The table lists 7 crystals that contain indium together with their Debye temperature and minimum optical phonon frequency. All values were calculated with MACE-MPA-0 in MACE 0.3.16.

```
crystal,structure,elastic Debye temperature (K),min. optical phonon at Γ (cm⁻¹)
Al3InO6,R3,725.94,167.7
ScGa2InO6,P-3m1,534.03,94.0
GaInAg2O4,P2/m,337.95,68.2
GaIn3P4,Amm2,299.51,57.7
Al2Ga3InP6,P3m1,397.66,45.7
GaInCdTe4,P222,155.72,40.1
InPbO2,P4/mmm,240.35,-240.9
```

There is a general trend between the minimum optical phonon frequency and the Debye temperature. It is not strict, but a higher minimum optical phonon frequency mostly means a higher Debye temperature. An example against the trend is GaInAg2O4 compared with Al2Ga3InP6. With 68.2 cm⁻¹ against 45.7 cm⁻¹, GaInAg2O4 has the higher minimum optical phonon frequency. Its Debye temperature, however, is lower: 337.95 K against 397.66 K. The highest minimum optical phonon frequency in the table belongs to Al3InO6, at 167.7 cm⁻¹. The lowest belongs to InPbO2, at -240.9 cm⁻¹.

Look at the signs of the phonon frequencies in the table. A negative value marks an imaginary frequency. Such a frequency tells us that this form of the structure is not stable.